## The formation energy, mean nearest-neighbour distance and density of crystals that contain zirconium

Below are 11 crystals that contain zirconium. For each, the formation energy, mean nearest-neighbour distance and density were calculated. The calculations used PBEsol in Quantum ESPRESSO.

| crystal | structure | formation energy (eV/atom) | mean nearest-neighbour distance (Å) | density (g/cm³) |
|---|---|---|---|---|
| ZrTi3O8 | I-42m | -3.166 | 1.895 | 4.963 |
| ZrTi7N8 | P2/m | -1.949 | 2.101 | 5.807 |
| ZrHf2Ti3N6 | Cm | -1.923 | 2.124 | 8.874 |
| NaLaZr2O6 | Imm2 | -3.259 | 2.140 | 5.472 |
| SrZrO3 | cubic perovskite | -3.347 | 2.236 | 5.347 |
| Zr3Ta5C8 | R-3m | -0.815 | 2.242 | 11.475 |
| Ba2ScZrO6 | Fm-3m | -3.126 | 2.255 | 5.811 |
| Zr4VC5 | R-3m | -0.789 | 2.269 | 6.651 |
| Zr4CN3 | Pmmm | -1.740 | 2.282 | 7.230 |
| ZrHf3Se8 | P-4m2 | -1.068 | 2.659 | 7.538 |
| ZrSi | NiAs type | -0.527 | 2.726 | 4.940 |

ZrSi has the largest mean nearest-neighbour distance in the table, at 2.726 Å. ZrTi3O8 has the smallest, at 1.895 Å. In most pairs of crystals, the one with the larger mean nearest-neighbour distance also has the higher formation energy.

SrZrO3 is an exception. Its mean nearest-neighbour distance is larger than that of ZrTi7N8, 2.236 Å against 2.101 Å. Yet its formation energy is lower, -3.347 eV/atom against -1.949 eV/atom. Another counterexample is Ba2ScZrO6 compared with ZrHf2Ti3N6. Ba2ScZrO6 has the larger mean nearest-neighbour distance (2.255 Å vs. 2.124 Å). Its formation energy is lower (-3.126 eV/atom vs. -1.923 eV/atom).